### Band gap, ionisation energy and electron affinity calculated for films with (010) faces

The table below lists the band gap, ionisation energy and electron affinity of 15 films with (010) faces, all calculated with PBEsol+D3 in GPAW. The crystal structures had been relaxed beforehand with PBEsol.

\begin{tabular}{lrrrrr}
\hline
crystal & crystal structure & film & band gap (eV) & ionisation energy (eV) & electron affinity (eV) \\
\hline
Ga5As3P2(010) & Cm & 7.9 Å & 1.00 & 5.14 & 4.14 \\
SiGeO4(010) & Cmmm & 12.3 Å & 2.35 & 7.81 & 5.46 \\
SnSiO4(010) & P2\_1/c & 4.6 Å & 2.09 & 7.92 & 5.83 \\
AlGa2In3As3P3(010) & Cm & 18.3 Å & 0.79 & 4.80 & 4.01 \\
In3SbAsP(010) & Cm & 8.7 Å & 0.97 & 4.91 & 3.93 \\
Ge2SiN4(010) & P2\_1/m & 7.6 Å & 1.03 & 5.91 & 4.88 \\
Na2ZnGeO4(010) & C222\_1 & 7.7 Å & 2.40 & 4.91 & 2.51 \\
AlGaAsP(010) & Pmc2\_1 & 20.4 Å & 0.95 & 5.17 & 4.22 \\
Al2BAs2P(010) & – & 11 Å, P at the surface & 0.58 & 4.70 & 4.12 \\
AlGaInAs3(010) & Imm2 & 8.2 Å & 0.94 & 5.04 & 4.10 \\
Al2BAs3(010) & – & 11 Å, As at the surface & 0.52 & 4.63 & 4.11 \\
Si2GeSnC2(010) & Cm & 6.9 Å & 0.24 & 4.82 & 4.58 \\
MgCd3Se2S2(010) & Cm & 6.3 Å & 1.93 & 5.92 & 3.99 \\
MgGeAs2(010) & Pna2\_1 & 4.2 Å & 1.30 & 5.42 & 4.12 \\
ZnGeN2(010) & Pna2\_1 & 9.6 Å & 1.67 & 6.11 & 4.44 \\
\hline
\end{tabular}

The band gap and the ionisation energy mostly rose together: crystals with a larger band gap generally showed a higher ionisation energy. The tendency did not hold for Na2ZnGeO4(010) and Ge2SiN4(010). Although the band gap of Na2ZnGeO4(010) was larger (2.40 eV, compared with 1.03 eV), its ionisation energy came out lower (4.91 eV, compared with 5.91 eV). The largest band gap in the table was found for Na2ZnGeO4(010) (2.40 eV), the smallest band gap for Si2GeSnC2(010) (0.24 eV). Splitting the table gave a mean band gap of 2.28 eV for the 3 crystals that contain oxygen and of 0.99 eV for the rest.